Using FLEUR at the PBE level, we obtain the maximum atomic spin moment and density of states near the Fermi level of 13 crystals of three elements, listed in the table. A relaxation with PBEsol precedes these calculations and fixes the structures. Unlike the other columns, the mean atomic mass results from the formula alone.

| crystal | structure | max. spin moment of an atom (μB) | mean atomic mass (u) | DOS within 0.2 eV of the Fermi level (states/eV per atom) |
|---|---|---|---|---|
| Mn2Ni3Pt3 | Pmmm | 3.368 | 108.90 | 0.9 |
| Fe3NiPt | P4mm | 2.852 | 84.26 | 0.8 |
| Fe2AsI | P-6m2 | 1.893 | 78.38 | 1.0 |
| TiCo4W | F-43m | 0.298 | 77.91 | 1.6 |
| MnNi6Pt | Fm-3m | 3.382 | 75.27 | 1.2 |
| Fe3Ni4Pt | R-3m | 2.620 | 74.67 | 1.0 |
| CoNi2Ru | R3m | 1.708 | 69.35 | 1.3 |
| Co2Ni2Ag | R-3m | 1.743 | 68.62 | 1.2 |
| FeCoNi2 | Pmm2 | 2.768 | 58.04 | 0.7 |
| MnFe2Ni3 | P4/mmm | 2.528 | 57.12 | 1.0 |
| Co4SiGe | R-3m | 0.467 | 56.07 | 1.4 |
| Mn2PBr | P3m1 | 3.719 | 55.19 | 0.6 |
| TiCrO3 | R-3 | 2.273 | 29.57 | 0.3 |

Among the crystals, Mn2PBr reaches the largest maximum atomic spin moment with 3.719 μB, while TiCo4W shows the smallest maximum atomic spin moment with 0.298 μB. Crystals with a higher density of states near the Fermi level mostly have a smaller maximum atomic spin moment.

MnNi6Pt departs from this tendency. Its density of states near the Fermi level is higher than that of TiCrO3 (1.2 states/eV per atom against 0.3 states/eV per atom), but its maximum atomic spin moment is larger (3.382 μB against 2.273 μB). Grouping the 5 crystals that contain cobalt gives a mean maximum atomic spin moment of 1.397 μB. Outside this group the mean is 2.829 μB.